This table covers 11 crystals that contain copper. For each crystal it gives density, formation energy and mean nearest-neighbour distance. The values come from SevenNet-0 calculations run in SevenNet.

```
crystal             density (g/cm³)  formation energy (eV/atom)  mean nearest-neighbour distance (Å)
Al5CuRu (P-6m2)                4.71                      -0.197                                 2.65
Cu2HgSnS4 (Pmn2_1)             5.44                      -0.303                                 2.37
Cu3Ag3Sn2 (Pm)                 9.19                       0.027                                 2.78
Cu6AsPO8 (P23)                 5.67                      -0.876                                 1.83
Mg3CuO4 (P2/m)                 4.33                      -2.143                                 2.11
Al3Cu (Cu3Au type)             3.99                      -0.031                                 2.77
AlInCu2O4 (R-3m)               5.68                      -1.542                                 1.92
CoCu2Sn (Cmcm)                 9.11                       0.047                                 2.58
In3Cu5 (P-6m2)                 8.39                       0.072                                 2.56
CuAsS (Pnma)                   4.76                      -0.179                                 2.28
CuBiO2 (Immm)                  7.46                      -0.921                                 1.94
```

Sorting by mean nearest-neighbour distance gives a rough picture of the formation energy. Crystals with a larger mean nearest-neighbour distance mostly also have a higher formation energy. Compare Mg3CuO4 with Cu6AsPO8. The mean nearest-neighbour distance is 2.11 Å for Mg3CuO4 and 1.83 Å for Cu6AsPO8, so it is larger for Mg3CuO4. The formation energy is -2.143 eV/atom for Mg3CuO4 and -0.876 eV/atom for Cu6AsPO8, which is lower for Mg3CuO4. The mean nearest-neighbour distance is largest for Cu3Ag3Sn2 (2.78 Å) and smallest for Cu6AsPO8 (1.83 Å).